### Table of band gap and electron affinity for films with (100) faces

For 14 films with (100) faces, the band gap and electron affinity were calculated with HSE06 using VASP 6.6.1 and are given below. Structural relaxation was done separately, with LDA, before these calculations.

```
crystal           crystal structure                    film  band gap (eV)  electron affinity (eV)
HfO2(100)                         –  9 Å, Hf at the surface           4.61                   1.422
Zr2Hf3O10(100)                    –  9 Å, Zr at the surface           4.47                   1.491
TiO2(100)                      C2/m                  17.3 Å           4.40                   4.094
Ga2S3(100)                     Imm2                   9.1 Å           3.07                   3.599
BaBiClO2(100)                  Cmcm                  11.6 Å           3.05                   3.720
SiGe2(100)                   Pmn2_1         7.8 Å, H-capped           1.92                   3.029
GaInSb2(100)                 Pmn2_1                   4.4 Å           1.90                   3.514
Hf3Sn2O10(100)                    –  9 Å, Sn at the surface           1.90                   4.484
SiSn(100)                      Pmma         8.3 Å, H-capped           1.72                   3.163
Bi2Se3(100)                    Pnma                  11.6 Å           1.50                   4.083
ScIn3Te2Se2(100)                  –  8 Å, Se at the surface           1.22                   4.508
ScIn3Te4(100)                     –  8 Å, Te at the surface           0.94                   4.309
NbAlO4(100)                    Cmmm                   9.5 Å           0.66                   6.621
In3SbAsP(100)                  Imm2                   6.5 Å           0.58                   4.432
```

Crystals with a larger electron affinity mostly have a smaller band gap. The tendency fails for TiO2(100) and SiSn(100). Although TiO2(100) has the larger electron affinity, 4.094 eV against 3.163 eV, its band gap of 4.40 eV is larger than the 1.72 eV of SiSn(100). Averaged over the 3 crystals that contain hafnium, the band gap is 3.66 eV, compared with 1.91 eV for the rest.